# A survey of elastic constant C12 and Debye temperature in crystals that contain antimony

What follows is a table of 12 crystals that contain antimony, each given with its elastic constant C12 and Debye temperature. None of these figures was measured: they come from calculations with r2SCAN, carried out in the unnamed code.

<table>
<tr><th>crystal</th><th>C12 (GPa)</th><th>elastic Debye temperature (K)</th></tr>
<tr><td>MoSb (CsCl type)</td><td>109</td><td>381.34</td></tr>
<tr><td>Ba8Sb4H2O (I4/mmm)</td><td>20</td><td>208.57</td></tr>
<tr><td>Al4SbAs2P (P-42m)</td><td>53</td><td>396.11</td></tr>
<tr><td>GaSb (zinc blende)</td><td>37</td><td>270.06</td></tr>
<tr><td>KSnSb (P6_3mc)</td><td>15</td><td>187.06</td></tr>
<tr><td>Al6SbAs5 (P3m1)</td><td>43</td><td>382.31</td></tr>
<tr><td>Ca2Sb (I4/mmm)</td><td>17</td><td>299.23</td></tr>
<tr><td>BaSr3Sb2O (I4mm)</td><td>24</td><td>242.75</td></tr>
<tr><td>NaSbO3 (cubic perovskite)</td><td>66</td><td>683.17</td></tr>
<tr><td>InAlSb2 (P3m1)</td><td>34</td><td>241.01</td></tr>
<tr><td>NaSbSe2 (R-3m)</td><td>23</td><td>252.10</td></tr>
<tr><td>GaAlSb2 (P3m1)</td><td>35</td><td>280.48</td></tr>
</table>

Broadly speaking, Debye temperature and elastic constant C12 increase together in this table. The tendency does not hold everywhere. For Ca2Sb, the Debye temperature is 299.23 K, above the 241.01 K of InAlSb2, but the elastic constant C12 of Ca2Sb, 17 GPa, is lower than that of InAlSb2, 34 GPa. Among these crystals, MoSb has the highest elastic constant C12, at 109 GPa, and KSnSb the lowest, at 15 GPa. A close match in Debye temperature does not guarantee a close match in elastic constant C12. MoSb and Al6SbAs5 lie at 381.34 K and 382.31 K in the one, yet at 109 GPa and 43 GPa in the other.